Properties of crystals of two elements: bulk modulus and density

This table gives calculated bulk modulus and density for 16 crystals of two elements. The calculations used PBE and were run in the unnamed code. Calculations with PBE generally give slightly larger volumes than measurement, and hence slightly lower densities.

\begin{tabular}{lrrr}
\hline
crystal & structure & bulk modulus (GPa) & density (g/cm³) \\
\hline
Au3Pt & Cu3Au type & 163.6 & 18.843 \\
Ta2C & P-31m & 268.9 & 14.846 \\
WMo & CsCl type & 282.1 & 14.560 \\
TaNb & Cmmm & 182.9 & 12.482 \\
TaMo3 & Fm-3m & 245.5 & 11.942 \\
RuSi & CsCl type & 254.6 & 8.475 \\
InSb & NiAs type & 45.7 & 6.691 \\
Ge5C3 & P-43m & 121.3 & 5.598 \\
Ge5Sn7 & P3m1 & 42.7 & 5.290 \\
SnSe2 & I-42d & 10.0 & 4.426 \\
ScN & rock salt & 198.8 & 4.266 \\
Ca3Ag2 & P4/mbm & 32.3 & 3.815 \\
SiGe & R-3m & 74.2 & 3.801 \\
Si7Ge5 & P3m1 & 76.5 & 3.568 \\
Si7Sn & Pm & 78.1 & 2.964 \\
BaCa5 & C2/m & 15.0 & 2.064 \\
\hline
\end{tabular}

There is a general tendency for the density to be higher when the bulk modulus is higher. The tendency does not hold for Si7Sn and SnSe2: Si7Sn has the higher bulk modulus of the two, 78.1 GPa against 10.0 GPa, but its density, 2.964 g/cm³, is lower than that of SnSe2, 4.426 g/cm³. For the 3 crystals that contain tantalum, the mean bulk modulus comes to 232.4 GPa, whereas the other crystals average 107.3 GPa. At 282.1 GPa, WMo has the highest bulk modulus in the table, and SnSe2, at 10.0 GPa, has the lowest.